VASP calculations with PBEsol give the static permittivity, effective electron mass and refractive index of the 8 crystals that contain zinc listed here.

| crystal | structure | static relative permittivity | electron mass (mₑ) | long-wavelength refractive index |
|---|---|---|---|---|
| SrZn2O3 | Immm | 24.68 | 0.3 | 2.2 |
| NaZn2TlF6 | Pmm2 | 24.57 | 0.6 | 1.7 |
| MgZnGe2O4 | Pm | 17.05 | 0.4 | 2.2 |
| Zn3CdSeS3 | P3m1 | 9.57 | 0.1 | 2.5 |
| Zn5SeS4 | Cm | 9.29 | 0.2 | 2.5 |
| Zn6SeS5 | P3m1 | 9.18 | 0.2 | 2.5 |
| MgZn5S6 | P3m1 | 8.63 | 0.2 | 2.4 |
| Mg2ZnCdO4 | P-4m2 | 8.09 | 0.2 | 2.1 |

- Extremes of effective electron mass: NaZn2TlF6 at 0.6 mₑ and Zn3CdSeS3 at 0.1 mₑ.
- Refractive index and effective electron mass tend to move in opposite directions across the table.
- The trend does not hold for SrZn2O3 and Mg2ZnCdO4: with a higher refractive index (2.2 against 2.1), SrZn2O3 has a larger effective electron mass (0.3 mₑ against 0.2 mₑ).
- Averaged over the 4 crystals that contain sulfur, the effective electron mass is 0.2 mₑ. The remaining crystals average 0.4 mₑ.